### Calculated mean nearest-neighbour distance and density for crystals that contain lithium

These 13 crystals that contain lithium are listed with their mean nearest-neighbour distance and density, which we calculated with LDA in VASP. No calculation is needed for the mean atomic mass, since the formula fixes it.

| crystal | structure | mean nearest-neighbour distance (Å) | mean atomic mass (u) | density (g/cm³) |
|---|---|---|---|---|
| LiAuSb | P4/nmm | 2.7422 | 109 | 8.5 |
| LiGaNi | P-62m | 2.4566 | 45 | 6.3 |
| Li2GaRh | F-43m | 2.5339 | 47 | 6.2 |
| LiTiTe2 | P-3m1 | 2.7737 | 78 | 6.0 |
| LiInTeO | Pmm2 | 2.2533 | 66 | 5.5 |
| LiZnN | P4_2/mmc | 2.0891 | 29 | 5.1 |
| LiZnN | P4/nmm | 2.1135 | 29 | 4.9 |
| LiZn | R-3m | 2.6489 | 36 | 4.4 |
| Li2AlAg | F-43m | 2.6634 | 37 | 4.2 |
| LiBSe2 | P3m1 | 2.0792 | 44 | 4.2 |
| Li2CrO3 | C2/m | 1.9152 | 19 | 4.0 |
| Li2CuO2 | C2/m | 1.8653 | 22 | 3.9 |
| Li2Si2O5 | Ccc2 | 1.6717 | 17 | 2.5 |

Sort by mean atomic mass and the mean nearest-neighbour distance mostly climbs along, though a few crystals step out of line. LiInTeO breaks this: its mean atomic mass is higher than that of Li2AlAg, 66 u against 37 u, yet its mean nearest-neighbour distance is smaller, 2.2533 Å against 2.6634 Å. LiGaNi and LiZn likewise go against the tendency. Although LiGaNi has a higher mean atomic mass than LiZn (45 u and 36 u), the mean nearest-neighbour distance of LiGaNi is smaller (2.4566 Å and 2.6489 Å). The largest mean nearest-neighbour distance belongs to LiTiTe2, at 2.7737 Å, and the smallest mean nearest-neighbour distance to Li2Si2O5, at 1.6717 Å.

Keep in mind that LDA usually underestimates volumes a little. The densities are then a little too high.